For each of 7 point defects in crystals that contain sulfur, the table gives the maximum atomic spin moment and gap between filled and empty levels, computed with HSE06 using the VASP 6.6.1 code. The structures used here come from an earlier relaxation with r2SCAN+rVV10, a different method from the one used for the values.

```
crystal	crystal structure	defect	max. spin moment of an atom (μB)	gap between filled and empty levels (eV)
ZrS2	CdI2 type	Ag-doped, cell of 27 atoms	0.195	0.255
SnPS3	Pc	25% Al	0.278	1.320
HfS2	CdI2 type	Ir-doped, cell of 27 atoms	0.341	0.000
Mo2TeSe2S	P3m1	25% Cl	0.869	0.000
Sb2S3	Pnma	Mo-doped, cell of 40 atoms	2.391	1.275
SnS2	CdI2 type	Re-doped, cell of 27 atoms	2.420	1.336
Mn2Ga2S5	P-3m1	H interstitial, cell of 37 atoms	4.503	0.000
```

A similar gap between filled and empty levels need not mean a similar maximum atomic spin moment. SnPS3 with 25% Al and Re-doped SnS2 are all but level on gap between filled and empty levels, at 1.320 eV and 1.336 eV, but their maximum atomic spin moment comes to 0.278 μB and 2.420 μB respectively. As far as this table goes, the gap between filled and empty levels and the maximum atomic spin moment seem to be unrelated.